**Computed outward shift of the neighbours and maximum gap near the Fermi level for point defects in crystals that contain aluminium**

The table below lists the outward shift of the neighbours and maximum gap near the Fermi level of 12 point defects in crystals that contain aluminium, all calculated with PBE in the unnamed plane-wave code.

```
crystal      crystal structure                                                                   defect  mean outward shift of neighbours (Å)  max. gap near the Fermi level (eV)
AlCuSeS                     Cm  S vacancy, −2.25% biaxial strain in the (11-20) plane, cell of 35 atoms                                 −0.60                                0.63
Al5Sb2As2P                  Cm                Al vacancy (next to 1 As, 1 P and 2 Sb), cell of 29 atoms                                 −0.25                                0.55
Al4GaAs4P                  R3m                               As vacancy (site 2 of 4), cell of 39 atoms                                 −0.18                                0.22
Al3InSb2P2                  Cm                      P vacancy (next to 2 Al and 2 In), cell of 31 atoms                                 −0.15                                0.25
Al12SbAs9P2                 Pm                               Al vacancy (site 6 of 9), cell of 23 atoms                                 −0.11                                1.14
AlGaIn5N7                  R3m                                N vacancy (site 4 of 7), cell of 41 atoms                                 −0.04                                0.31
GaAlP2                     R3m                                             Al vacancy, cell of 27 atoms                                  0.02                                0.53
Sc3AlN4                   C2/m                      N vacancy (next to 2 Al and 4 Sc), cell of 31 atoms                                  0.08                                0.43
Sc2AlInN4                   Cm                                      Sc-on-Al antisite, cell of 32 atoms                                  0.08                                1.26
YSc3AlN5                   R3m                                N vacancy (site 3 of 5), cell of 29 atoms                                  0.12                                0.51
AlGa3O6                     Cm                                             Al vacancy, cell of 39 atoms                                  0.25                                2.28
AlFe2BiO6                   R3                                             Al vacancy, cell of 39 atoms                                  0.29                                0.36
```

The maximum gap near the Fermi level ranges from 0.22 eV for the As vacancy in Al4GaAs4P up to 2.28 eV for the Al vacancy in AlGa3O6. The maximum gap near the Fermi level does not follow the outward shift of the neighbours in any obvious way across this set of crystals.